Below you'll find 11 films with (11-20) faces with their electron affinity and band gap. These are calculated values. The method was RPBE, run in GPAW. The structures were not relaxed with the method used here. That step was done with PBEsol.

```
crystal,crystal structure,film,electron affinity (eV),band gap (eV)
CdZnS2(11-20),P3m1,5.9 Å,3.60,2.44
AlGa2AsP2(11-20),P3m1,3.9 Å,3.44,1.97
Mg2AsCl(11-20),R3m,4.4 Å,3.44,1.92
ScAgS2(11-20),R3m,7.4 Å,3.80,1.74
In2SbP(11-20),P3m1,4.4 Å,3.28,1.71
CdSe(11-20),wurtzite,10.8 Å,4.11,1.56
GaAlP2(11-20),R3m,7.7 Å,4.17,1.37
Ca2IN(11-20),R-3m,3.8 Å,1.87,1.30
In2SbAs(11-20),P3m1,8.9 Å,3.77,1.05
TiSiC2(11-20),P3m1,9.7 Å,3.14,0.96
Cu2AsBr(11-20),P3m1,7.1 Å,3.63,0.26
```

For electron affinity, GaAlP2(11-20) is at the top with 4.17 eV. Ca2IN(11-20) is at the bottom with 1.87 eV. In this set, the band gap doesn't follow the electron affinity in any clear direction. CdZnS2(11-20) and Cu2AsBr(11-20) have nearly the same electron affinity, 3.60 eV and 3.63 eV. Their band gap differs clearly, 2.44 eV against 0.26 eV.